Calculated distance to the site's neighbours, gap between filled and empty levels, change in volume per atom and maximum atomic spin moment of point defects in crystals that contain niobium

Listed here are 9 point defects in crystals that contain niobium together with their distance to the site's neighbours, gap between filled and empty levels, change in volume per atom and maximum atomic spin moment. All values were obtained from r2SCAN+rVV10 calculations carried out in the unnamed plane-wave code.

| crystal | crystal structure | defect | mean distance to neighbours (Å) | gap between filled and empty levels (eV) | change in volume (%) | max. spin moment of an atom (μB) |
|---|---|---|---|---|---|---|
| NbInO4 | P2/c | Zn-doped, cell of 24 atoms | 2.1085 | 0.0 | -1.539 | 0.13 |
| NbVO5 | Cm | Hf-doped, cell of 28 atoms | 2.0541 | 1.0 | 1.520 | 0.72 |
| NbGaO4 | C2/m | 25% Zn | 2.0317 | 0.3 | 0.889 | 0.25 |
| TaNbO5 | Pm | N-doped, cell of 28 atoms | 1.9898 | 1.3 | -0.057 | 0.63 |
| Nb2O5 | C2/c | Cu-doped, cell of 42 atoms | 1.9658 | 0.6 | -0.509 | 1.08 |
| KLi4NbO5 | P-1 | Mo-doped, cell of 44 atoms | 1.9362 | 1.0 | -0.218 | 0.43 |
| LiNbO3 | R3c | Al-doped, cell of 40 atoms | 1.9223 | 0.0 | -0.245 | 0.26 |
| ScNbO4 | P2/c | Ge-doped, cell of 48 atoms | 1.9076 | 0.1 | -0.981 | 0.33 |
| LaNbO4 | I4_1/a | Ru-doped, cell of 48 atoms | 1.8315 | 0.4 | -0.009 | 0.52 |

In most cases, a crystal with a larger maximum atomic spin moment than another also has the larger gap between filled and empty levels of the two. Compared with N-doped TaNbO5, Cu-doped Nb2O5 has a larger maximum atomic spin moment (1.08 μB versus 0.63 μB) but a smaller gap between filled and empty levels (0.6 eV versus 1.3 eV), contrary to the general pattern.